### Crystals that contain molybdenum compared by formation energy, mean nearest-neighbour distance and net spin moment per atom

Using the unnamed code at the PBE level, we computed the formation energy, mean nearest-neighbour distance and net spin moment per atom of 12 crystals that contain molybdenum. The table collects these results.

```
crystal             formation energy (eV/atom)  mean nearest-neighbour distance (Å)  net moment per atom (μB)
Ba2MoGeO6 (P4/mmm)                      -2.223                                 2.18                     0.094
La2MoN2O2 (P-6m2)                       -1.609                                 2.24                     0.162
MoTe2 (Pa-3)                             0.096                                 2.79                     0.671
MoSn3S8 (R-3m)                          -0.368                                 2.52                     0.161
Ti2TaMoCN3 (P3m1)                       -0.800                                 2.18                     0.160
Ir6MoSi6 (P6/mmm)                       -0.267                                 2.47                     0.117
TaCo8NiMo2 (Pmm2)                       -0.095                                 2.52                     0.199
NbMoO5 (Amm2)                           -2.256                                 1.91                     0.087
Fe3Mo3Sn2 (P-6m2)                        0.166                                 2.62                     0.891
NbCo3Ir3Mo (Pm)                         -0.303                                 2.60                     0.110
TiMoN2 (P-6m2)                          -0.933                                 2.14                     0.045
AlCo8Mo3 (R3m)                          -0.017                                 2.45                     0.446
```

In most cases, the crystal with the higher formation energy also has the larger mean nearest-neighbour distance. Compare AlCo8Mo3 with NbCo3Ir3Mo. Although AlCo8Mo3 has the higher formation energy of the two (-0.017 eV/atom against -0.303 eV/atom), its mean nearest-neighbour distance of 2.45 Å is smaller than the 2.60 Å of NbCo3Ir3Mo.

No crystal in the table exceeds Fe3Mo3Sn2 in formation energy (0.166 eV/atom), and none falls below NbMoO5 (-2.256 eV/atom). Averaged over the 3 crystals that contain oxygen, the formation energy is -2.029 eV/atom. For the remaining crystals the average is -0.280 eV/atom.